The degree of spin polarisation near the Fermi level and density of states near the Fermi level of crystals of space group R-3m, as calculated

For 6 crystals of space group R-3m, I calculated the degree of spin polarisation near the Fermi level and density of states near the Fermi level with AM05 in Quantum ESPRESSO, and the results are in the table below. These calculations start from structures that had already been relaxed with PBE. Unlike the other columns, the mean atomic mass is simply worked out from the formula.

| crystal | degree of spin polarisation (%) | DOS within 0.2 eV of the Fermi level (states/eV per atom) | mean atomic mass (u) |
|---|---|---|---|
| FeNi | 59 | 0.9 | 57 |
| Co3Cu | 69 | 1.0 | 60 |
| NiCu | 65 | 1.1 | 61 |
| Co3Pd | 71 | 1.1 | 71 |
| Co3Rh | 55 | 1.2 | 70 |
| Co3Ir | 43 | 1.2 | 92 |

Crystals with a higher density of states near the Fermi level mostly have a higher mean atomic mass as well, though not in every case. Compare Co3Rh with Co3Pd. The density of states near the Fermi level of Co3Rh is higher (1.2 states/eV per atom against 1.1 states/eV per atom), and still its mean atomic mass of 70 u is lower than that of Co3Pd, which is 71 u.